The following table contains calculated values of mean nearest-neighbour distance and density for 14 crystals of space group P-6m2. The calculations were carried out in UPET with PET-OMAD-S. The mean atomic mass is not calculated in the same way as the other columns. It is obtained from the formula alone.

```
crystal,mean atomic mass (u),mean nearest-neighbour distance (Å),density (g/cm³)
Li2AsCl,31.1,2.5196,2.838
TaCrC2,64.2,2.0464,9.369
Sr2ICl3,68.1,2.8495,2.695
K10IN3,40.0,2.8779,1.845
HfTiWC,105.6,2.3386,11.952
Mg2TeS,52.1,2.7478,4.006
Ta6AlGeC4,102.8,2.2812,13.141
Ca2BrCl3,44.4,2.6620,2.155
SiGe3,61.5,2.4117,4.644
ScZn2Se3F,61.7,2.4855,5.974
HfSiO4,45.1,1.6978,3.270
Na8MgIn3Pb4,86.3,3.1607,4.847
Al4PS3N,27.7,2.3102,2.753
HfTaAlC,99.6,2.3739,10.971
```

In general, the mean atomic mass tends to be higher where the density is higher. This is a tendency, not a strict rule. The trend does not hold everywhere. Compared with Sr2ICl3, Mg2TeS has a higher density (4.006 g/cm³ against 2.695 g/cm³), but its mean atomic mass is lower (52.1 u against 68.1 u). Why is Sr2ICl3 less dense than Mg2TeS when its atoms are heavier? The atoms of Sr2ICl3 take up more room (42.0 Å³ compared with 21.6 Å³), and this outweighs the greater mass. Another exception is seen when Li2AsCl is compared with Ca2BrCl3. Although the density of Li2AsCl is higher (2.838 g/cm³ versus 2.155 g/cm³), the mean atomic mass of Li2AsCl is lower, with 31.1 u against 44.4 u. Density is mean atomic mass divided by volume per atom. Ca2BrCl3 has the heavier atoms, but its volume per atom of 34.2 Å³ exceeds the 18.2 Å³ of Li2AsCl, and this makes Ca2BrCl3 the less dense crystal. When the mean density is taken separately, 11.358 g/cm³ is obtained for the 4 crystals that contain carbon and 3.503 g/cm³ for the others.